## A look at crystals of space group Ima2 that contain antimony through their mean nearest-neighbour distance, lattice parameter c and lattice parameter b

None of the numbers in this table were measured. They are the mean nearest-neighbour distance, lattice parameter c and lattice parameter b of 6 crystals of space group Ima2 that contain antimony, computed with SevenNet-0 in SevenNet.

| crystal | mean nearest-neighbour distance (Å) | c (Å) | b (Å) |
|---|---|---|---|
| Al3BSbAs3 | 2.29 | 11.28 | 7.9771 |
| Al3GaSbAs3 | 2.50 | 11.75 | 8.2695 |
| Al2SbP | 2.45 | 11.59 | 8.3118 |
| Al3InSbAs3 | 2.53 | 11.96 | 8.4047 |
| Al2SbAs | 2.53 | 11.91 | 8.4664 |
| GaInSb2 | 2.75 | 12.86 | 9.0991 |

The lattice parameter b ranges from 7.9771 Å for Al3BSbAs3 up to 9.0991 Å for GaInSb2. Crystals with a larger lattice parameter b tend to have a larger mean nearest-neighbour distance as well. One exception is Al2SbP. Its lattice parameter b of 8.3118 Å is larger than the 8.2695 Å of Al3GaSbAs3, but its mean nearest-neighbour distance, at 2.45 Å, is smaller than that of Al3GaSbAs3, at 2.50 Å.